## Computed maximum gap near the Fermi level, outward shift of the neighbours, defect formation energy and maximum shift of a host atom for nitrogen vacancies

For 8 nitrogen vacancies, the maximum gap near the Fermi level, outward shift of the neighbours, defect formation energy and maximum shift of a host atom given below were obtained from PBEsol calculations carried out in VASP.

| crystal | crystal structure | defect | max. gap near the Fermi level (eV) | mean outward shift of neighbours (Å) | defect formation energy (eV) | max. shift of a host atom (Å) |
|---|---|---|---|---|---|---|
| AlGa2N3 | Cmc2_1 | N vacancy (site 3 of 3), cell of 23 atoms | 1.99 | -0.05 | 4.146 | 0.10 |
| SiGe3Sn2N8 | Cm | N vacancy (site 5 of 6), cell of 27 atoms | 0.27 | -0.01 | 1.972 | 0.29 |
| AlN | zinc blende | N vacancy, cell of 31 atoms | 2.65 | 0.02 | 5.878 | 0.02 |
| Ge2SiN4 | Cc | N vacancy (site 3 of 4), cell of 27 atoms | 0.73 | -0.08 | 3.367 | 0.25 |
| ZnSiN2 | P3m1 | N vacancy (next to 1 Si), −0.75% biaxial strain in the (0001) plane, cell of 35 atoms | 0.49 | -0.01 | 1.657 | 0.27 |
| AlIn5N6 | P3m1 | N vacancy (site 5 of 6), cell of 35 atoms | 0.45 | -0.09 | 1.567 | 0.10 |
| ScAlN2 | Cmmm | N vacancy (next to 2 Al and 4 Sc), +1.6% biaxial strain in the (110) plane, cell of 31 atoms | 0.29 | 0.06 | 3.679 | 0.12 |
| Al7GaN8 | Cm | N vacancy (site 5 of 8), cell of 31 atoms | 2.69 | -0.04 | 5.893 | 0.07 |

The maximum gap near the Fermi level ranges from 0.27 eV for the N vacancy in SiGe3Sn2N8 to 2.69 eV for the N vacancy in Al7GaN8. Maximum gap near the Fermi level and maximum shift of a host atom are negatively correlated in this set: crystals whose maximum gap near the Fermi level is larger mostly have a smaller maximum shift of a host atom. Compared with the N vacancy in AlIn5N6, the N vacancy in Ge2SiN4 combines a larger maximum gap near the Fermi level (0.73 eV versus 0.45 eV) with a larger maximum shift of a host atom (0.25 Å versus 0.10 Å), contrary to the tendency stated above. Among the entries, 3 crystals contain silicon. Their mean maximum gap near the Fermi level is 0.50 eV, against 1.61 eV for the rest of the table. The defects are neutral, and their energies refer to atoms exchanged with the pure elements.